Below are calculated mean nearest-neighbour distance, electron affinity and minimum direct gap for 6 sheets that contain phosphorus. Method: PBE, program: Quantum ESPRESSO 7.5.

```
crystal,mean nearest-neighbour distance (Å),electron affinity (eV),minimum direct gap (eV)
AlP,2.275,3.05,2.6
SiPS3,2.133,4.01,1.7
PbPS3,2.243,4.06,2.1
GaP,2.262,4.11,2.0
BP,1.855,4.22,0.9
SnPS3,2.225,4.22,1.7
```

AlP has the largest mean nearest-neighbour distance in the table at 2.275 Å, and BP the smallest at 1.855 Å. Crystals with a larger mean nearest-neighbour distance mostly have a larger minimum direct gap as well, though not in every case. This does not hold for GaP and PbPS3, though: the mean nearest-neighbour distance of GaP is larger (2.262 Å compared with 2.243 Å), yet its minimum direct gap is smaller than that of PbPS3 (2.0 eV compared with 2.1 eV).